The table lists the change in volume per atom, substitution energy and distance to the site's neighbours of 16 tin-doped crystals, calculated with r2SCAN in the unnamed plane-wave code.

| crystal | crystal structure | defect | change in volume (%) | substitution energy (eV) | mean distance to neighbours (Å) |
|---|---|---|---|---|---|
| CaCdBiF | P4/nmm | Sn-doped, cell of 32 atoms | -0.396 | 0.20 | 2.8957 |
| Ti4Co7Ge6 | Im-3m | Sn-doped, cell of 34 atoms | 1.641 | 1.22 | 2.5081 |
| Ta2NbWMo2 | Cmm2 | Sn-doped, cell of 24 atoms | 0.821 | 0.76 | 2.8309 |
| MgAlAu2 | P6_3/mmc | Sn-doped, cell of 32 atoms | 1.616 | 1.01 | 2.7681 |
| AlPt2 | Pnma | Sn-doped, cell of 24 atoms | 2.252 | 1.83 | 2.7551 |
| MgZn4O5 | I4/mmm | Sn-doped, cell of 50 atoms | 2.961 | 3.00 | 2.3140 |
| HfNi2Si2 | I4/mmm | Sn-doped, cell of 25 atoms | 3.418 | 2.18 | 2.4567 |
| ScGaSiGeO7 | P1 | Sn-doped, cell of 44 atoms | 2.350 | 0.53 | 1.9852 |
| Ti5Se4 | I4/m | Sn-doped, cell of 27 atoms | 2.718 | 3.19 | 2.8526 |
| AlGaInAs3 | Cm | Sn-doped, cell of 36 atoms | 1.919 | 1.57 | 2.6533 |
| MoSi2 | P6_222 | Sn-doped, cell of 27 atoms | 3.808 | 7.15 | 2.7448 |
| InCuSe2 | P-4m2 | Sn-doped, cell of 32 atoms | 0.930 | 1.37 | 2.7278 |
| NbGa2SbO8 | Cm | Sn-doped, cell of 48 atoms | 2.368 | 2.09 | 2.0551 |
| Sc2Ge2O7 | C2/m | Sn-doped, cell of 33 atoms | 1.938 | 1.07 | 1.9400 |
| LaMgGa | P-62m | Sn-doped, cell of 27 atoms | 0.108 | -0.22 | 3.3038 |
| Al5Cu3Ru2 | P4/mmm | Sn-doped, cell of 40 atoms | 1.329 | 1.47 | 2.8056 |

A larger change in volume per atom generally goes with a higher substitution energy. An exception is Sn-doped ScGaSiGeO7. With a larger change in volume per atom than Sn-doped Al5Cu3Ru2 (2.350 % and 1.329 %), it has the lower substitution energy (0.53 eV and 1.47 eV). The highest substitution energy in the table belongs to Sn-doped MoSi2 (7.15 eV), the lowest to Sn-doped LaMgGa (-0.22 eV). Averaged over the 3 crystals that contain silicon, the substitution energy is 3.29 eV. The remaining crystals average 1.43 eV. Defect energies are given for neutral defects, with atoms exchanged with the pure elements.